Crystals that contain bismuth and their computed Fermi velocity and density

I calculated the Fermi velocity and density of 7 crystals that contain bismuth with WC, using GPAW 26.7.0, and put the results in the table below. I didn't compute the mean atomic mass. It is simply worked out from the formula.

| crystal | mean Fermi velocity (×10⁵ m/s) | mean atomic mass (u) | density (g/cm³) |
|---|---|---|---|
| LiBi (P4/mmm) | 13.0 | 107.96 | 7.66 |
| PtBi (NiAs type) | 9.2 | 202.03 | 14.78 |
| LuBi (rock salt) | 7.6 | 191.97 | 11.02 |
| Li2CuBi (Heusler) | 7.3 | 71.60 | 7.10 |
| YPbBi2 (P4/mmm) | 7.1 | 178.52 | 10.32 |
| LaPbBi2 (P4/mmm) | 6.5 | 191.02 | 10.57 |
| Cd2BiCl (R3m) | 4.4 | 117.31 | 5.78 |

In general, the density and the mean atomic mass go up together here. Where the density is higher, the mean atomic mass tends to be higher too. I'd point to LiBi and Cd2BiCl as one exception. The density is 7.66 g/cm³ for LiBi and 5.78 g/cm³ for Cd2BiCl, while the mean atomic mass is 107.96 u for LiBi and 117.31 u for Cd2BiCl, so the mean atomic mass of LiBi is lower despite its higher density. I would explain the lower density of Cd2BiCl by the space its atoms need. The volume per atom is 33.68 Å³, compared with 23.41 Å³ in LiBi, which outweighs the heavier atoms. PtBi has the highest density in the table at 14.78 g/cm³, and Cd2BiCl has the lowest density at 5.78 g/cm³.